# Numerical results for iron-doped crystals that contain oxygen: change in volume per atom and maximum atomic spin moment

Listed below are 13 iron-doped crystals that contain oxygen with their change in volume per atom and maximum atomic spin moment, calculated in the unnamed plane-wave code at the HSE06 level.

```
crystal,crystal structure,defect,change in volume (%),max. spin moment of an atom (μB)
Nb2O5,C2/c,"Fe-doped, cell of 28 atoms",-2.912,2.14
Ta2O5,Cmmm,"Fe-doped, cell of 28 atoms",-2.890,2.38
SrSnO3,Imma,"Fe-doped, cell of 30 atoms",-1.971,3.56
Bi2SeO2,I4/mmm,"Fe-doped, cell of 25 atoms",-1.368,4.02
BaLa2PdO5,P4/mbm,"Fe-doped, cell of 36 atoms",0.027,3.52
Ga2O3,C2/m,"Fe-doped, cell of 40 atoms",0.431,4.17
Y2Si2O7,P2_1/m,"Fe-doped, cell of 44 atoms",0.524,3.10
Ba2IrO4,I4/mmm,"Fe-doped, cell of 35 atoms",0.540,4.11
Ni2SiO4,spinel,"Fe-doped, cell of 28 atoms",0.872,3.58
HfO2,P4_2/nmc,"Fe-doped, cell of 48 atoms",1.073,3.38
GeO2,P3_121,"Fe-doped, cell of 27 atoms",1.601,3.23
BaRuO3,P6_3/mmc,"Fe-doped, cell of 30 atoms",1.800,4.02
SiO2,P3_221,"Fe-doped, cell of 27 atoms",2.504,3.23
```

The change in volume per atom ranges from -2.912 % for Fe-doped Nb2O5 to 2.504 % for Fe-doped SiO2. Ordering the crystals by change in volume per atom gives no recognisable order in the maximum atomic spin moment. Splitting the table gives 3 crystals that contain silicon, with a mean change in volume per atom of 1.300 %. The other crystals average -0.367 %.